The table lists the gap between filled and empty levels, outward shift of the neighbours, maximum atomic spin moment and maximum shift of a host atom of 7 point defects in crystals that contain nitrogen, calculated with PBEsol in the unnamed plane-wave code.

| crystal | crystal structure | defect | gap between filled and empty levels (eV) | mean outward shift of neighbours (Å) | max. spin moment of an atom (μB) | max. shift of a host atom (Å) |
|---|---|---|---|---|---|---|
| SrN6 | Fddd | N vacancy (2-fold site), cell of 55 atoms | 0.13 | −0.6 | 0.1 | 0.605 |
| Sn3N4 | P31c | Sn vacancy (site 2 of 2), cell of 27 atoms | 0.00 | 0.2 | 0.9 | 0.603 |
| ScInN2 | Pmn2_1 | Sc vacancy, cell of 31 atoms | 0.27 | 0.3 | 0.6 | 0.312 |
| SiGe5N8 | Pm | Ge vacancy (site 1 of 5), cell of 27 atoms | 0.00 | 0.1 | 0.6 | 0.196 |
| GaN | zinc blende | Ga vacancy, cell of 31 atoms | 0.29 | 0.2 | 0.4 | 0.185 |
| SiGe3Sn2N8 | Cm | Sn vacancy (4-fold site), cell of 27 atoms | 0.02 | 0.1 | 0.6 | 0.144 |
| Al2GaN3 | Cmc2_1 | N vacancy (site 3 of 3), cell of 47 atoms | 0.35 | 0.0 | 0.0 | 0.114 |

Across the table, gap between filled and empty levels and maximum atomic spin moment mostly move in opposite directions, a larger gap between filled and empty levels usually meaning a smaller maximum atomic spin moment. The Sc vacancy in ScInN2 runs against this trend: its gap between filled and empty levels is larger than that of the N vacancy in SrN6 (0.27 eV against 0.13 eV), yet its maximum atomic spin moment, at 0.6 μB, is larger than the 0.1 μB of the N vacancy in SrN6.